**Results for films with (11-20) faces: surface energy and electron affinity**

The following 13 films with (11-20) faces were calculated with PBEsol. The program was Quantum ESPRESSO 7.5. The table shows their surface energy and electron affinity.

```
crystal              crystal structure   film  surface energy (J/m²)  electron affinity (eV)
Zn5Se2S3(11-20)                    R3m  3.9 Å                   0.36                     3.2
Cd2Pb3Te2S3(11-20)                 R3m  4.2 Å                   0.19                     3.3
MgZnO2(11-20)                      R3m  9.7 Å                   1.22                     3.7
HfSiC2(11-20)                      R3m  4.9 Å                   1.96                     3.7
Al4InSb5(11-20)                    R3m  8.8 Å                   0.56                     4.2
Mg2SeS(11-20)                     R-3m  5.6 Å                   1.02                     4.2
Ga4CdSb4S(11-20)                   R3m  6.4 Å                   0.53                     4.5
GaIn2Sb3(11-20)                   P3m1  6.8 Å                   0.48                     4.5
In5As4P(11-20)                     R3m  6.4 Å                   0.60                     4.6
AlInCO(11-20)                     P3m1  3.4 Å                   1.07                     4.6
ZnCdO2(11-20)                      R3m  5.0 Å                   0.81                     4.6
Al2Ga3Sb2As3(11-20)                R3m  6.2 Å                   0.65                     4.9
GaInS3(11-20)                      R3c  6.4 Å                   0.40                     5.0
```

Knowing the surface energy of a crystal in this table does not tell us much about its electron affinity.